# Fermi velocity, mean nearest-neighbour distance and formation energy calculated for crystals of space group R3m that contain selenium

The table lists the Fermi velocity, mean nearest-neighbour distance and formation energy of 8 crystals of space group R3m that contain selenium, calculated with PBEsol in GPAW.

| crystal | mean Fermi velocity (×10⁵ m/s) | mean nearest-neighbour distance (Å) | formation energy (eV/atom) |
|---|---|---|---|
| BiSe3 | 6.26 | 2.91 | 0.0716 |
| AuBiSeS | 6.07 | 2.75 | -0.1221 |
| BeCdTeSe | 5.64 | 2.63 | -0.1885 |
| CuBiSe2 | 4.25 | 2.52 | -0.0727 |
| AuBiSeO | 3.62 | 2.49 | -0.2599 |
| TlAgSe2 | 3.34 | 2.60 | -0.1204 |
| CoPtSeO | 2.83 | 2.05 | -0.3226 |
| KVSe2 | 0.94 | 2.72 | -0.8652 |

In this set, KVSe2 has the lowest formation energy, -0.8652 eV/atom, and BiSe3 the highest, 0.0716 eV/atom. Crystals with a higher Fermi velocity mostly have a higher formation energy as well. AuBiSeS and CuBiSe2 run against this tendency. The Fermi velocity is 6.07 ×10⁵ m/s for AuBiSeS and 4.25 ×10⁵ m/s for CuBiSe2, but the formation energy of AuBiSeS, -0.1221 eV/atom, is lower than that of CuBiSe2, -0.0727 eV/atom. The comparison of BeCdTeSe with TlAgSe2 likewise departs from the trend: with a higher Fermi velocity of 5.64 ×10⁵ m/s against 3.34 ×10⁵ m/s, BeCdTeSe still has a lower formation energy, -0.1885 eV/atom compared with -0.1204 eV/atom.